## Computed distance to the site's neighbours and change in volume per atom for point defects in crystals that contain potassium

For 11 point defects in crystals that contain potassium, the distance to the site's neighbours and change in volume per atom given below were calculated at the PBEsol level using VASP.

| crystal | crystal structure | defect | mean distance to neighbours (Å) | change in volume (%) |
|---|---|---|---|---|
| RbK2Cl3 | Immm | 10% Ba | 3.06 | 3.51 |
| K5CuSb2 | R-3m | 25% Pb, +1.2% biaxial strain in the (0001) plane | 2.94 | 0.96 |
| KZnBi | P4/nmm | 12.5% Ga | 2.88 | 1.21 |
| KNbO3 | R3m | Cd-doped, cell of 35 atoms | 2.79 | -1.38 |
| K3GaO3 | C2/m | Sr-doped, cell of 28 atoms | 2.62 | 1.98 |
| KNaAl2Ge2 | P4mm | 6.25% Si | 2.56 | -0.07 |
| KLiSnN2 | P-4m2 | 16.7% In | 2.17 | 0.90 |
| KBe2BO3F2 | R32 | S-doped, cell of 36 atoms | 2.08 | 5.45 |
| KBiF6 | P4_2/mcm | Sn-doped, cell of 32 atoms | 1.99 | -0.66 |
| KRu2BiO6 | Imm2 | 16.7% N | 1.78 | 0.38 |
| KAlSiO4 | P6_3 | Fe-doped, cell of 42 atoms | 1.78 | 1.33 |

No clear relation between change in volume per atom and distance to the site's neighbours is evident in this table.